**Calculated bulk modulus and formation energy of crystals of space group P31m**

What follows is a table of 12 crystals of space group P31m together with their bulk modulus and formation energy, each value calculated with PET-OMat-S in UPET 0.3.1.

```
crystal,bulk modulus (GPa),formation energy (eV/atom)
Na2Cu3AgCl6,31.6,-0.962
ZnHg8Te6S3,38.2,-0.155
Si5Sn,74.7,0.093
B6As2PN3,187.2,0.015
Ca3Zn6Bi2As3P,47.5,-0.495
ScAl3In2N6,149.8,-0.889
Mg3Zn2CdTe6,36.1,-0.667
Ga6As3P2N,73.8,-0.293
NiCu3Pt2Ir3,223.5,0.032
Y3TiCd5Si6,68.9,-0.257
FeCo3Ni3Pd5,151.0,0.049
Ni2Cu3PtIr3,216.6,0.041
```

Comparing the columns shows that a higher formation energy mostly accompanies a higher bulk modulus, even if the pattern has exceptions. The tendency does not hold for ScAl3In2N6 and ZnHg8Te6S3. Here the crystal with the higher bulk modulus is ScAl3In2N6 (149.8 GPa against 38.2 GPa), but the formation energy of ScAl3In2N6 (-0.889 eV/atom) is lower than that of ZnHg8Te6S3 (-0.155 eV/atom). Another case that does not follow the tendency involves B6As2PN3 and Si5Sn. The bulk modulus of B6As2PN3 is higher (187.2 GPa against 74.7 GPa), but its formation energy of 0.015 eV/atom is lower than that of Si5Sn, which is 0.093 eV/atom. A mean formation energy of 0.041 eV/atom is found for the 3 crystals that contain nickel, and one of -0.401 eV/atom for the remaining crystals. Although the bulk modulus of ScAl3In2N6 (149.8 GPa) is close to that of FeCo3Ni3Pd5 (151.0 GPa), their formation energy differs clearly, at -0.889 eV/atom against 0.049 eV/atom. The highest formation energy in this set belongs to Si5Sn (0.093 eV/atom), and the lowest formation energy belongs to Na2Cu3AgCl6 (-0.962 eV/atom).